**Surface energy and minimum direct gap across a set of films with (110) faces**

Here are the surface energy and minimum direct gap I got for 6 films with (110) faces. All values were calculated in Quantum ESPRESSO with PBE.

```
crystal,crystal structure,film,surface energy (J/m²),minimum direct gap (eV)
KCl(110),rock salt,11.3 Å,0.256,4.29
AgBiO2(110),Pmc2_1,10.6 Å,0.190,1.75
SnPb2S3(110),I4/mmm,6.0 Å,0.081,1.45
GaSb(110),zinc blende,13.2 Å,0.446,0.53
BP(110),zinc blende,11.3 Å,1.963,1.11
MgO(110),rock salt,15.0 Å,2.164,2.12
```

In terms of surface energy, MgO(110) was at the top with 2.164 J/m² and SnPb2S3(110) at the bottom with 0.081 J/m². The surface energy did not follow the minimum direct gap in any clear way here.